Computed formation energy and band gap for crystals of space group Cm that contain phosphorus

For 8 crystals of space group Cm that contain phosphorus, the formation energy and band gap were calculated with PBE, using Quantum ESPRESSO, and are collected in the table. No calculation is involved in the mean atomic mass, which is fixed by the formula.

```
crystal	formation energy (eV/atom)	band gap (eV)	mean atomic mass (u)
GaSb2AsP2	0.05	0.27	75
AlGa7As7P	-0.36	0.43	67
In3Sb3As2P4	0.07	0.00	82
Al3Ga2As2P3	-0.50	1.46	46
In6PN5	0.11	0.00	66
Al3As2P	-0.53	1.46	44
Ga5In3SbAsP6	-0.28	0.00	67
Al6Ga2SbP7	-0.49	0.60	40
```

Where the band gap is larger, the formation energy is usually lower. Not all crystals follow this pattern. For GaSb2AsP2, the band gap is 0.27 eV and thus larger than the 0.00 eV of Ga5In3SbAsP6, while the formation energy of GaSb2AsP2 (0.05 eV/atom) is higher than that of Ga5In3SbAsP6 (-0.28 eV/atom).